Using VASP at the r2SCAN level, we calculated the formation energy and mean nearest-neighbour distance of 12 crystals of space group P-6m2. The values are listed below. No calculation was needed for the mean atomic mass, which is obtained from the formula.

| crystal | formation energy (eV/atom) | mean nearest-neighbour distance (Å) | mean atomic mass (u) |
|---|---|---|---|
| RbCaCO3F | -2.62 | 1.7992 | 29 |
| MgIn2SnO6 | -1.92 | 2.0274 | 47 |
| HfTiN2 | -1.88 | 2.1841 | 64 |
| Nb4VC2N3 | -0.83 | 2.2066 | 49 |
| ZrHfN2 | -1.96 | 2.2896 | 74 |
| TiCo6Si3Ge3 | -0.34 | 2.3582 | 54 |
| Zn4As2Se | -0.28 | 2.3761 | 70 |
| TiCo6Si2Ge4 | -0.28 | 2.3789 | 58 |
| Cd4P2Se | -0.22 | 2.5129 | 84 |
| InNiSn2 | -0.03 | 2.6763 | 103 |
| Cd3BiSbAs2 | 0.14 | 2.7106 | 117 |
| Y4As2S3 | -1.91 | 2.7486 | 67 |

Crystals with a higher mean atomic mass tend to have a larger mean nearest-neighbour distance as well, although the trend is not perfect. Compare ZrHfN2 with TiCo6Si2Ge4: ZrHfN2 has the higher mean atomic mass (74 u against 58 u) but the smaller mean nearest-neighbour distance (2.2896 Å against 2.3789 Å). Cd4P2Se and Y4As2S3 also go against the trend. The mean atomic mass of Cd4P2Se is higher than that of Y4As2S3 (84 u and 67 u respectively), but the mean nearest-neighbour distance of Cd4P2Se, at 2.5129 Å, is smaller than the 2.7486 Å found for Y4As2S3.

These results do not show whether each crystal can be made, and a number of them are purely hypothetical.